### Point defects in crystals that contain platinum, with calculated outward shift of the neighbours, maximum shift of a host atom and defect formation energy

The table below lists the outward shift of the neighbours, maximum shift of a host atom and defect formation energy of 12 point defects in crystals that contain platinum, all calculated with PBEsol in VASP.

| crystal | crystal structure | defect | mean outward shift of neighbours (Å) | max. shift of a host atom (Å) | defect formation energy (eV) |
|---|---|---|---|---|---|
| NaLiPt4 | F-43m | Na vacancy, cell of 23 atoms | -0.08 | 0.29 | 2.487 |
| ZrPtSi2 | Pmn2_1 | Si vacancy (next to 4 Pt, 3 Si and 3 Zr), cell of 31 atoms | -0.02 | 0.21 | 0.328 |
| Pd5PtSi3 | Amm2 | Pd vacancy (site 3 of 3), cell of 26 atoms | 0.00 | 0.18 | 1.459 |
| CaScPt4 | F-43m | Sc-on-Pt antisite, cell of 24 atoms | -0.06 | 0.17 | -0.261 |
| Al3Pt2 | P-3m1 | Al vacancy (11-fold site), cell of 29 atoms | -0.04 | 0.17 | 1.218 |
| Pt10Si2SnPb | Pmmm | Sn-on-Si antisite, cell of 28 atoms | 0.13 | 0.15 | 2.161 |
| LiCdPtSn | F-43m | Pt vacancy, cell of 31 atoms | -0.08 | 0.14 | 1.763 |
| PtIrSi2 | Pmc2_1 | Si vacancy (next to 4 Ir, 2 Pt and 2 Si), cell of 31 atoms | -0.01 | 0.12 | 3.332 |
| Al6CoPt3 | P3m1 | Al vacancy (site 1 of 6), cell of 29 atoms | -0.03 | 0.12 | 3.149 |
| TiPtSi | Pnma | Ti vacancy, cell of 23 atoms | -0.02 | 0.12 | 3.258 |
| PdPtTe4 | P2_1/c | Pd vacancy, cell of 23 atoms | -0.05 | 0.09 | 0.895 |
| AlPtMo6 | Pm-3 | Al-on-Pt antisite, cell of 32 atoms | -0.01 | 0.01 | 0.091 |

No clear relation between the defect formation energy and the outward shift of the neighbours is apparent in this table. The defect formation energy is highest for the Si vacancy in PtIrSi2 and lowest for the Sc-on-Pt antisite in CaScPt4, with values of 3.332 eV and -0.261 eV respectively. The defects are neutral, and their energies refer to atoms exchanged with the pure elements.